Crystals of space group P2/m: calculated transverse speed of sound, bulk modulus and shear modulus

Listed below are 10 crystals of space group P2/m together with their transverse speed of sound, bulk modulus and shear modulus, as calculated with SevenNet-0 in SevenNet 0.13.0. Only the mean atomic mass is not a calculated quantity here. It is determined by the chemical formula. Not every crystal considered here need be one that can be made. Some exist only on paper, and calculations of this kind cannot settle the question.

| crystal | mean atomic mass (u) | transverse speed of sound (km/s) | bulk modulus (GPa) | shear modulus (GPa) |
|---|---|---|---|---|
| TaNbW2 | 160 | 1.662 | 251.3 | 42.9 |
| TiTaW2 | 149 | 1.601 | 214.9 | 38.2 |
| CoNi2Pt | 93 | 2.331 | 239.7 | 68.4 |
| Mg2ZnCd3Se6 | 77 | 1.810 | 30.7 | 18.2 |
| Fe2Ni4CuPt | 76 | 2.582 | 203.6 | 70.8 |
| HfTiTaNbN4 | 70 | 2.800 | 279.1 | 84.0 |
| Co3Ni4Cu | 59 | 2.678 | 187.9 | 64.2 |
| Mn3Al6NiCu2 | 43 | 2.763 | 108.9 | 41.9 |
| TiV3O8 | 27 | 3.868 | 222.7 | 65.4 |
| Ca4Li7Al | 20 | 2.708 | 20.6 | 9.0 |

The shear modulus is highest for HfTiTaNbN4 (84.0 GPa) and lowest for Ca4Li7Al (9.0 GPa). On the whole, the shear modulus is higher in crystals whose bulk modulus is higher, although not in every case.

The tendency breaks down for TaNbW2 and Fe2Ni4CuPt: TaNbW2 has the higher bulk modulus of the two (251.3 GPa against 203.6 GPa), yet its shear modulus (42.9 GPa) is lower than that of Fe2Ni4CuPt (70.8 GPa). The same kind of deviation appears for TiTaW2 relative to Co3Ni4Cu. Here TiTaW2 has the higher bulk modulus, 214.9 GPa against 187.9 GPa, and yet a shear modulus of 38.2 GPa, which is lower than the value of 64.2 GPa for Co3Ni4Cu.